### Computed effective hole mass, band gap and effective electron mass of selected crystals of two elements

For 14 crystals of two elements, the effective hole mass, band gap and effective electron mass were calculated with GLLB-SC, using GPAW, and are listed in the table. All geometries had been relaxed with r2SCAN prior to the calculations reported here.

| crystal | hole mass (mₑ) | band gap (eV) | electron mass (mₑ) |
|---|---|---|---|
| ZnF2 (P6_222) | 2.2 | 8.3 | 0.68 |
| AlN (wurtzite) | 0.8 | 6.5 | 0.32 |
| SrS (rock salt) | 0.7 | 5.0 | 0.46 |
| CaS (rock salt) | 0.6 | 4.7 | 0.45 |
| TlBr (Cmcm) | 0.5 | 3.8 | 0.32 |
| Hf3N4 (Fd-3m) | 0.7 | 2.4 | 0.36 |
| Ga2Se3 (Cc) | 0.4 | 2.2 | 0.18 |
| CuBr (zinc blende) | 0.6 | 2.1 | 0.21 |
| ZnTe (zinc blende) | 0.2 | 2.0 | 0.10 |
| ZnTe (P3m1) | 0.2 | 2.0 | 0.10 |
| Bi2Se3 (Pnma) | 0.6 | 1.9 | 0.33 |
| Li3Sb (Fm-3m) | 0.3 | 1.7 | 0.36 |
| CdTe (wurtzite) | 0.2 | 1.4 | 0.08 |
| AuF (I4_1/amd) | 0.6 | 1.2 | 1.77 |

Of all entries, CdTe shows the smallest effective electron mass, 0.08 mₑ, while AuF shows the largest, 1.77 mₑ. As a rule, the effective electron mass is larger where the effective hole mass is larger, though the trend is not strict.

Compare AlN with CaS: the effective hole mass is 0.8 mₑ for AlN and 0.6 mₑ for CaS, so AlN has the larger effective hole mass. Its effective electron mass, however, is smaller, 0.32 mₑ against 0.45 mₑ. CuBr and Li3Sb likewise depart from the pattern. The effective hole mass is larger for CuBr (0.6 mₑ) than for Li3Sb (0.3 mₑ), whereas the effective electron mass is smaller for CuBr (0.21 mₑ) than for Li3Sb (0.36 mₑ). The mean effective electron mass is 0.09 mₑ among the 3 crystals that contain tellurium and 0.49 mₑ among those that do not.